### Values of volume per atom and density for crystals of two elements

With PBE in VASP 6.6.1, the volume per atom and density were calculated for 13 crystals of two elements, and the table collects the results. The column of mean atomic mass is derived from the formula rather than calculated.

```
crystal          volume per atom (Å³)  mean atomic mass (u)  density (g/cm³)
ErH (NiAs type)                  15.2                 84.13              9.2
PbS (Imm2)                       36.7                119.63              5.4
B2Te (Pn-3m)                     19.8                 49.74              4.2
SiN (R3m)                        12.3                 21.05              2.8
Dy2H (R-3m)                      22.9                108.67              7.9
Si7B (P4)                        15.0                 25.93              2.9
TiB (rock salt)                  11.6                 29.34              4.2
Ca4Ge3 (P6/mmm)                  26.2                 54.03              3.4
NaIr2 (rutile)                   21.4                135.81             10.5
AlNi2 (Cmcm)                     11.7                 48.12              6.8
HfB2 (P4_2/nmc)                  11.7                 66.70              9.5
Mg7Se (P-62m)                    23.5                 31.14              2.2
AgPd (R-3m)                      16.4                107.15             10.9
```

Of the crystals listed, AgPd has the highest density, at 10.9 g/cm³, and Mg7Se the lowest density, at 2.2 g/cm³. The density and the mean atomic mass tend to increase together across the table. The tendency does not hold for HfB2 and PbS: the density of HfB2 is higher (9.5 g/cm³ against 5.4 g/cm³), but its mean atomic mass, 66.70 u, is lower than that of PbS, 119.63 u. The lower density of PbS compared with HfB2, despite heavier atoms, follows from the volume per atom, 36.7 Å³ against 11.7 Å³. Density being mean atomic mass divided by volume per atom, the volume difference prevails.